Take 19 crystals that contain aluminium. Their volume per atom, density and formation energy were worked out with SevenNet-l3i5+D3(BJ) in SevenNet 0.13.0, and that is what the table shows. We didn't calculate the mean atomic mass. You can read it off the chemical formula.

```
crystal        structure  volume per atom (Å³)  mean atomic mass (u)  density (g/cm³)  formation energy (eV/atom)
Al2O3               C2/m                  9.46                  20.4             3.58                     -3.0812
AlN          zinc blende                 10.45                  20.5             3.26                     -1.5261
Al3GaO6               R3                  8.90                  24.7             4.60                     -2.8040
Al3InO6              R-3                  9.64                  29.2             5.03                     -2.6632
ScAlGa2N4          P-42m                 11.93                  33.4             4.65                     -1.0574
ScAl2InN4           P4mm                 10.32                  33.7             5.43                     -1.0359
Al4Ga3InN8            P1                 11.40                  34.0             4.95                     -0.9677
ScAlInN3            Imm2                 10.81                  38.1             5.86                     -0.9938
ScAl2BiO6          I-42m                 10.01                  40.4             6.70                     -2.6745
LaAlO3              Imma                 10.91                  42.8             6.51                     -3.4340
AlInS3                Cm                 20.66                  47.6             3.83                     -0.8853
LiAlSe2           Pna2_1                 22.63                  48.0             3.52                     -1.0743
Zn2AlAgS4          I-42m                 20.19                  49.2             4.05                     -0.8407
AlBiO4            P3_221                 14.63                  50.0             5.67                     -1.5027
La2ScAlS6         P4/mmm                 21.23                  54.2             4.24                     -1.7581
AlGaAg2S4           Ama2                 21.31                  55.1             4.29                     -0.6076
Al2GaAs3            Imm2                 22.91                  58.1             4.21                     -0.3988
Al3In3Se4S2           Cm                 26.03                  67.1             4.28                     -0.5993
Al2GaSb3            Imm2                 28.77                  81.5             4.70                     -0.0872
```

Al2GaSb3 comes out with the largest volume per atom in the table, 28.77 Å³, while Al3GaO6 has the smallest, 8.90 Å³. Looking across the table, a larger volume per atom tends to come with a higher mean atomic mass. The tendency does not hold for every pair. ScAlGa2N4 has the larger volume per atom (11.93 Å³ against 10.01 Å³ for ScAl2BiO6), yet its mean atomic mass of 33.4 u is lower than that of ScAl2BiO6, at 40.4 u. The 5 crystals that contain sulfur have a mean volume per atom of 21.88 Å³, while the others average 13.77 Å³.